### Worked example: maximum gap near the Fermi level and maximum atomic spin moment of point defects in crystals that contain gallium

The maximum gap near the Fermi level and maximum atomic spin moment of 13 point defects in crystals that contain gallium were calculated with LDA in GPAW 26.7.0, and the results are collected in the following table. The crystal structures used here had been relaxed beforehand with another method, PBEsol.

```
crystal     crystal structure                                      defect  max. gap near the Fermi level (eV)  max. spin moment of an atom (μB)
ZnGaTlO4                  R3m                Tl vacancy, cell of 27 atoms                                0.68                              0.29
Ga4SiSnO10               Amm2                                       10% N                                1.13                              0.28
GaInO3                     Cm  In vacancy (4-fold site), cell of 29 atoms                                1.22                              0.46
GaN               zinc blende            N interstitial, cell of 33 atoms                                1.27                              0.15
Ga2O3                    C2/m                                     16.7% N                                1.29                              0.30
ScAlGa2N4                  Pm                  Pb-doped, cell of 32 atoms                                1.63                              0.12
Al2GaN3                    Cm                  Pb-doped, cell of 36 atoms                                1.82                              0.14
GaAlN2                 Pmn2_1                   C-doped, cell of 32 atoms                                2.62                              0.17
Al2GaInO6                  Cm  Al vacancy (6-fold site), cell of 29 atoms                                2.63                              0.39
BaCaGa4O8                Imm2                Ga vacancy, cell of 27 atoms                                2.83                              0.38
GaBO3                    R-3c                 B vacancy, cell of 39 atoms                                3.12                              0.51
AlGaO3                    R-3                  Cd-doped, cell of 40 atoms                                3.46                              0.10
Al3GaB2N6                  Cm   B vacancy (site 2 of 2), cell of 35 atoms                                3.65                              0.16
```

No clear connection between the maximum atomic spin moment and the maximum gap near the Fermi level can be read from these values. Averaging the maximum atomic spin moment over the 8 crystals that contain oxygen gives 0.34 μB, compared with 0.15 μB for the rest.